Selected crystals of space group P-3m1 and their calculated mean nearest-neighbour distance and maximum zone-centre phonon frequency without LO shift

Listed below are 18 crystals of space group P-3m1 together with their mean nearest-neighbour distance and maximum zone-centre phonon frequency without LO shift. These quantities were computed with SevenNet-l3i5+D3(BJ), and the calculations were run in SevenNet.

```
crystal    mean nearest-neighbour distance (Å)  max. phonon at Γ, no LO shift (cm⁻¹)
AlGaCu2O4                               1.8856                                782.65
ScGaCu2O4                               1.8944                                748.49
AlInCu2O4                               1.9008                                762.69
ScAl2GaO6                               1.9096                                744.67
YScAl2O6                                1.9231                                769.49
ScAl2InO6                               1.9290                                756.61
LaScAl2O6                               1.9312                                795.80
Li2HfN2                                 2.0828                                608.20
Li2SnN2                                 2.1036                                557.37
GdScF6                                  2.1831                                584.40
Gd2SeO2                                 2.4436                                412.04
GdY2N3                                  2.4485                                544.19
Mg2Al2Se5                               2.4613                                480.66
Na3LiS4                                 2.4785                                407.07
Al2Cd2Se5                               2.5015                                451.66
Rb2PtSi2                                2.6807                                631.36
HfSn4Se10                               2.7152                                225.83
Rb2PtGe2                                2.7314                                386.71
```

The highest maximum zone-centre phonon frequency without LO shift in the table belongs to LaScAl2O6, with 795.80 cm⁻¹. The lowest maximum zone-centre phonon frequency without LO shift is that of HfSn4Se10, with 225.83 cm⁻¹. A larger mean nearest-neighbour distance is, for the most part, accompanied by a lower maximum zone-centre phonon frequency without LO shift. A counterexample is provided by LaScAl2O6 and ScGaCu2O4. With a mean nearest-neighbour distance of 1.9312 Å, LaScAl2O6 exceeds the 1.8944 Å of ScGaCu2O4 in this respect, yet its maximum zone-centre phonon frequency without LO shift is higher: 795.80 cm⁻¹, as opposed to 748.49 cm⁻¹ for ScGaCu2O4. Another exception concerns Rb2PtSi2, whose mean nearest-neighbour distance of 2.6807 Å is larger than the 2.4436 Å of Gd2SeO2, while its maximum zone-centre phonon frequency without LO shift of 631.36 cm⁻¹ is nonetheless higher than the 412.04 cm⁻¹ of Gd2SeO2. Whether each of these crystals can be made is not settled by calculations of this type, and some have so far been described only on paper.